Calculations with PBE in the unnamed code gave the Debye temperature and volume per atom shown here. The set covers 18 crystals that contain hafnium.

| crystal | elastic Debye temperature (K) | volume per atom (Å³) |
|---|---|---|
| ZrHfSiGe (Pmma) | 269.65 | 18.642 |
| HfPdWSi (Pmmm) | 311.18 | 16.141 |
| HfSnO4 (C2/m) | 355.50 | 14.309 |
| HfVSi2 (Pmmm) | 363.95 | 15.343 |
| HfPbO3 (cubic perovskite) | 396.90 | 14.460 |
| BaHfSO2 (P4/mmm) | 400.56 | 18.414 |
| ZrHfTiGeO8 (I-4) | 431.99 | 10.811 |
| CaHf2PbO6 (P4/mmm) | 432.37 | 14.190 |
| KHf2AlO6 (Fm-3m) | 462.71 | 14.050 |
| BaSrHf2O6 (P4/mmm) | 478.84 | 14.586 |
| ZrHfN2 (C2/m) | 550.01 | 11.947 |
| Zr2HfO6 (Immm) | 557.31 | 11.118 |
| HfAl2PbO6 (P4/mmm) | 561.78 | 10.430 |
| ZrHfSiGeO8 (Pmmm) | 598.58 | 11.136 |
| ScHfN2 (P4/mmm) | 641.24 | 11.555 |
| HfTiMo2C4 (C2/m) | 682.60 | 10.828 |
| HfTi5W2C8 (C2/m) | 718.38 | 10.528 |
| ZrHfBe10 (P6/mmm) | 741.75 | 10.272 |

In most cases, where the volume per atom is larger, the Debye temperature is lower. ZrHfN2 goes against this. Its volume per atom is larger than that of ZrHfTiGeO8 (11.947 Å³ against 10.811 Å³). Yet its Debye temperature is higher (550.01 K against 431.99 K). The 4 crystals that contain silicon have a mean Debye temperature of 385.84 K. The rest average 529.42 K.